This table collects calculated maximum zone-centre phonon frequency without LO shift and shear modulus for 12 crystals that contain ruthenium. The calculations were carried out in MACE with MACE-MPA-0.

| crystal | structure | max. phonon at Γ, no LO shift (cm⁻¹) | shear modulus (GPa) |
|---|---|---|---|
| RuWGe2 | Heusler | 159.6 | 40.74 |
| NiCuRu2 | P3m1 | 231.6 | 101.11 |
| Co6NiRu | Pm | 235.1 | 110.60 |
| Ta2Co3IrRu2 | C2/m | 235.5 | 118.27 |
| TaCo3Ru2 | P3m1 | 249.1 | 71.31 |
| LaEuAl6Ru4 | P6/mmm | 328.2 | 41.31 |
| Ti4Ni3RuSi4 | Pm | 379.3 | 79.99 |
| FeRuBi2O6 | C2/m | 576.5 | 36.64 |
| Cr2AuRuO4 | C2/m | 616.5 | 57.66 |
| TiRuO4 | P-42_1m | 678.3 | 66.85 |
| La3Al2RuO9 | P4/mmm | 755.9 | 83.95 |
| Sr2ScRuO6 | Fm-3m | 779.4 | 75.91 |

The shear modulus ranges from 36.64 GPa for FeRuBi2O6 up to 118.27 GPa for Ta2Co3IrRu2. In this table there is no clear relationship between the shear modulus and the maximum zone-centre phonon frequency without LO shift. If the table is split into the 3 crystals that contain cobalt and the remainder, the mean shear modulus is 100.06 GPa for the first group and 64.91 GPa for the second.